Bulk modulus, elastic constant C11, shear modulus and lattice parameter a of crystals of space group Fm-3m that contain palladium

Here are 8 crystals of space group Fm-3m that contain palladium. We calculated their bulk modulus, elastic constant C11, shear modulus and lattice parameter a with PBEsol, using the unnamed code.

```
crystal,bulk modulus (GPa),C11 (GPa),shear modulus (GPa),a (Å)
Ni7Pd,222,304.97,100,7.059
Cu7Pd,173,221.16,64,7.227
AlPd7,199,248.09,62,7.724
TiPd7,205,260.45,73,7.748
InPd7,189,230.15,55,7.838
InPd6Sn,176,215.26,53,7.943
Sr2ZrPdO6,173,360.45,92,8.003
Ba2ZrPdO6,167,328.93,97,8.133
```

The lattice parameter a and the bulk modulus mostly pull in opposite directions. The crystals with the larger lattice parameter a tend to have the lower bulk modulus. Here's an exception. The lattice parameter a of InPd7, 7.838 Å, is larger than the 7.227 Å of Cu7Pd. Even so, the bulk modulus of InPd7 is higher: 189 GPa, where Cu7Pd has 173 GPa. The bulk modulus runs from 167 GPa for Ba2ZrPdO6 up to 222 GPa for Ni7Pd.